# Computed maximum shift of a host atom, outward shift of the neighbours and defect formation energy across point defects in crystals that contain selenium

Here we compare maximum shift of a host atom, outward shift of the neighbours and defect formation energy for 9 point defects in crystals that contain selenium. The values come from calculations with MACE-MPA-0+D3(BJ), run in MACE 0.3.16.

| crystal | crystal structure | defect | max. shift of a host atom (Å) | mean outward shift of neighbours (Å) | defect formation energy (eV) |
|---|---|---|---|---|---|
| Sn4Se3S5 | Cm | S-on-Se antisite (site 2 of 2), cell of 24 atoms | 0.028 | -0.012 | -0.2 |
| W2SeS3 | Pmm2 | S-on-Se antisite, cell of 24 atoms | 0.048 | -0.006 | -0.6 |
| WMoSe3S | Cm | W-on-Mo antisite (next to 3 S and 3 Se), cell of 24 atoms | 0.079 | -0.005 | 0.2 |
| WMo3Se2S6 | P-6m2 | W-on-Mo antisite (site 1 of 2), cell of 36 atoms | 0.033 | 0.003 | 0.1 |
| Mo2TeSe2S | P3m1 | Se vacancy (site 1 of 2), +1.6% biaxial strain in the (0001) plane, cell of 23 atoms | 0.139 | 0.077 | 3.1 |
| WSe2 | P6_3/mmc | Se-on-W antisite, −1.2% biaxial strain in the (0001) plane, cell of 24 atoms | 0.217 | 0.124 | 4.7 |
| GaIn3Se4 | P3m1 | In-on-Ga antisite, cell of 32 atoms | 0.140 | 0.132 | 0.1 |
| Bi2SeO2 | I4/mmm | Bi vacancy, cell of 24 atoms | 0.176 | 0.173 | 4.3 |
| Ga4Te3Se | P3m1 | Se-on-Ga antisite (site 4 of 4), +2.25% biaxial strain in the (0001) plane, cell of 32 atoms | 1.181 | 0.228 | 1.3 |

Look at maximum shift of a host atom and defect formation energy side by side. A larger maximum shift of a host atom usually comes with a higher defect formation energy. The Se-on-Ga antisite in Ga4Te3Se goes against this. Its maximum shift of a host atom is larger than that of the Bi vacancy in Bi2SeO2, 1.181 Å against 0.176 Å. Yet its defect formation energy is lower: 1.3 eV against 4.3 eV. For these defects, the charge is zero. Their energies are given for exchange of atoms with the pure elements.